Each row of the table is one of 16 fluorine interstitials in crystals that contain oxygen. The columns hold defect formation energy and maximum shift of a host atom, and these were computed in SevenNet with SevenNet-l3i5.

```
crystal    crystal structure                            defect  defect formation energy (eV)  max. shift of a host atom (Å)
Ga3InO6                   R3  F interstitial, cell of 41 atoms                          1.05                           0.24
Al2GaInO6                 Cm  F interstitial, cell of 31 atoms                         -0.41                           0.74
GeSnO4                  Cmmm  F interstitial, cell of 25 atoms                          1.31                           1.01
MgZnSi2O6                 R3  F interstitial, cell of 41 atoms                          1.72                           1.13
Mg2TiGeO6                 R3  F interstitial, cell of 41 atoms                          0.48                           0.25
BeSO4                    I-4  F interstitial, cell of 31 atoms                          0.68                           1.05
Hf3NbO8                 Pmm2  F interstitial, cell of 25 atoms                         -2.76                           0.80
ZnCu2O4             I4_1/amd  F interstitial, cell of 29 atoms                          0.13                           0.82
Hf3GeO8                P-43m  F interstitial, cell of 25 atoms                          0.67                           0.24
MgCd4O5                 Immm  F interstitial, cell of 31 atoms                         -0.54                           0.64
SiGeO4                    C2  F interstitial, cell of 37 atoms                         -0.63                           0.81
CeO2                I4_1/amd  F interstitial, cell of 31 atoms                         -1.04                           0.58
Ba2TiPbO6               P4mm  F interstitial, cell of 31 atoms                         -0.79                           1.91
SnO2                P4_2/mnm  F interstitial, cell of 25 atoms                          0.92                           0.40
MgZnO2                P4/mmm  F interstitial, cell of 33 atoms                          0.96                           0.57
TiO2                P4_2/mnm  F interstitial, cell of 25 atoms                          0.68                           2.18
```

Of all the crystals here, the F interstitial in MgZnSi2O6 has the highest defect formation energy, with 1.72 eV. The lowest defect formation energy is found for the F interstitial in Hf3NbO8, with -2.76 eV. Put the maximum shift of a host atom column next to the defect formation energy column and no pattern appears. In this set there is no clear link between them. Although the F interstitial in CeO2 and the F interstitial in MgZnO2 agree closely in maximum shift of a host atom (0.58 Å against 0.57 Å), they differ clearly in defect formation energy. The values are -1.04 eV and 0.96 eV. All defects here carry no charge, and their energies refer to atoms exchanged with the pure elements.